# Comparing distance to the site's neighbours and change in volume per atom across point defects in crystals that contain antimony

We calculated distance to the site's neighbours and change in volume per atom for 8 point defects in crystals that contain antimony. The method was MACE-MPA-0 and the program was MACE. The results are collected in the table below.

```json
[
  {"crystal": "GaAlSb2", "crystal structure": "P3m1", "defect": "16.7% Si", "mean distance to neighbours (Å)": 2.67, "change in volume (%)": -0.314},
  {"crystal": "RuSb2", "crystal structure": "Pnnm", "defect": "25% Fe, −2.4% biaxial strain in the (001) plane", "mean distance to neighbours (Å)": 2.57, "change in volume (%)": -0.309},
  {"crystal": "Al3InSb4", "crystal structure": "P-43m", "defect": "P-doped, cell of 32 atoms", "mean distance to neighbours (Å)": 2.47, "change in volume (%)": -2.279},
  {"crystal": "InNi2SbO6", "crystal structure": "R3", "defect": "Ti-doped, cell of 40 atoms", "mean distance to neighbours (Å)": 2.04, "change in volume (%)": -0.861},
  {"crystal": "La4Sb3", "crystal structure": "I-43d", "defect": "16.7% Pb", "mean distance to neighbours (Å)": 3.40, "change in volume (%)": 1.014},
  {"crystal": "Nb3Sb", "crystal structure": "P4_2/mmc", "defect": "25% Pb, −2.4% biaxial strain in the (001) plane", "mean distance to neighbours (Å)": 2.96, "change in volume (%)": 0.361},
  {"crystal": "AlGaSbP", "crystal structure": "R3m", "defect": "C-doped, cell of 28 atoms", "mean distance to neighbours (Å)": 2.08, "change in volume (%)": -3.299},
  {"crystal": "Al7Sb2P5", "crystal structure": "R3m", "defect": "Ru-doped, cell of 42 atoms", "mean distance to neighbours (Å)": 2.32, "change in volume (%)": -0.426}
]
```

For the change in volume per atom, the two ends of the range are La4Sb3 with 16.7% Pb and C-doped AlGaSbP. La4Sb3 with 16.7% Pb sits at the top with 1.014 %, and C-doped AlGaSbP sits at the bottom with −3.299 %. Most crystals with a larger change in volume per atom also have a larger distance to the site's neighbours. This is a tendency, not a strict rule. The tendency does not hold everywhere. Take RuSb2 with 25% Fe and GaAlSb2 with 16.7% Si. The change in volume per atom of RuSb2 with 25% Fe is −0.309 % and that of GaAlSb2 with 16.7% Si is −0.314 %, so RuSb2 with 25% Fe has the larger change in volume per atom. Even so, the distance to the site's neighbours of RuSb2 with 25% Fe is smaller than that of GaAlSb2 with 16.7% Si, 2.57 Å compared with 2.67 Å.